## Calculated values of Fermi velocities for crystals that contain silicon

For 9 crystals that contain silicon, the Fermi velocities were calculated with AM05, using Quantum ESPRESSO 7.5. The results are collected in the following table. Unlike the other columns, the mean atomic mass was not calculated but taken from the chemical formula.

<table>
<tr><th>crystal</th><th>structure</th><th>mean Fermi velocity (×10⁵ m/s)</th><th>mean atomic mass (u)</th></tr>
<tr><td>ZrSiCN</td><td>P4/mmm</td><td>10.76</td><td>36.33</td></tr>
<tr><td>NiSi2</td><td>fluorite</td><td>6.51</td><td>38.29</td></tr>
<tr><td>NiRuSi2</td><td>P4/mmm</td><td>4.78</td><td>53.98</td></tr>
<tr><td>TiNiSi2</td><td>P4/mmm</td><td>4.16</td><td>40.68</td></tr>
<tr><td>MoSiC2</td><td>P-4m2</td><td>3.97</td><td>37.01</td></tr>
<tr><td>CoRuSi2</td><td>P4/mmm</td><td>3.91</td><td>54.04</td></tr>
<tr><td>IrRuSi2</td><td>P4/mmm</td><td>3.56</td><td>87.36</td></tr>
<tr><td>RuSi</td><td>rock salt</td><td>3.27</td><td>64.58</td></tr>
<tr><td>RuSi</td><td>NiAs type</td><td>2.39</td><td>64.58</td></tr>
</table>

Where the Fermi velocity was higher, the mean atomic mass was mostly lower. An exception was found in NiRuSi2 and MoSiC2. Although the Fermi velocity was higher for NiRuSi2 (4.78 ×10⁵ m/s) than for MoSiC2 (3.97 ×10⁵ m/s), the mean atomic mass of NiRuSi2 was higher: 53.98 u against 37.01 u. For the 5 crystals that contain ruthenium, the mean Fermi velocity was 3.58 ×10⁵ m/s. For the rest of the table it was 6.35 ×10⁵ m/s.